This table gives calculated density and volume per atom for 9 crystals that contain bismuth. The method is PBE, and the calculations were done in VASP. The mean atomic mass is given for reference. It is derived from the formula, not computed.

| crystal | structure | density (g/cm³) | volume per atom (Å³) | mean atomic mass (u) |
|---|---|---|---|---|
| SiBi2Te5 | P4mm | 5.06 | 44.5 | 135.51 |
| Ge2Bi2S | Cmc2_1 | 6.25 | 31.6 | 119.06 |
| NaHf3NbBi3 | P-6m2 | 6.33 | 42.0 | 159.79 |
| BiSe4 | I4/mmm | 6.33 | 27.6 | 104.97 |
| Bi2Se3 | I4mm | 6.72 | 32.4 | 130.97 |
| InBiSe4 | P4/mmm | 6.99 | 25.3 | 106.61 |
| NdBi2S3 | P-6m2 | 7.09 | 25.7 | 109.73 |
| B2Bi3 | P6/mmm | 7.45 | 28.9 | 129.71 |
| BiP | WC type | 7.86 | 25.3 | 119.98 |

As a rule here, the volume per atom is larger in crystals whose mean atomic mass is higher. BiP and BiSe4 go against this. Although BiP has the higher mean atomic mass of the two (119.98 u and 104.97 u), its volume per atom of 25.3 Å³ is smaller than the 27.6 Å³ of BiSe4.